Calculated maximum zone-centre phonon frequency without LO shift, formation energy, lattice parameter a and minimum optical phonon frequency are given here for 6 crystals of the NiAs type. The method is LDA, and the program is GPAW.

| crystal | max. phonon at Γ, no LO shift (cm⁻¹) | formation energy (eV/atom) | a (Å) | min. optical phonon at Γ (cm⁻¹) |
|---|---|---|---|---|
| GeSn | 139.36 | 0.151 | 3.8580 | 73.26 |
| CoBi | 239.39 | 0.101 | 3.9349 | 112.22 |
| CoTe | 257.30 | -0.181 | 3.8086 | 106.24 |
| CoSb | 289.48 | -0.273 | 3.7821 | 159.49 |
| NbS | 408.21 | -1.255 | 3.2324 | 158.91 |
| AlP | 434.07 | -0.429 | 3.5517 | 189.32 |

Of the crystals in the table, CoBi has the largest lattice parameter a, at 3.9349 Å. The smallest lattice parameter a belongs to NbS, at 3.2324 Å. Crystals with a larger lattice parameter a mostly have a higher formation energy as well. The rule has exceptions. The tendency fails for CoBi and GeSn. The lattice parameter a is 3.9349 Å for CoBi and 3.8580 Å for GeSn. The formation energy is 0.101 eV/atom for CoBi and 0.151 eV/atom for GeSn, so that of CoBi is lower. The 3 crystals that contain cobalt have a mean lattice parameter a of 3.8419 Å. For the others the mean is 3.5474 Å.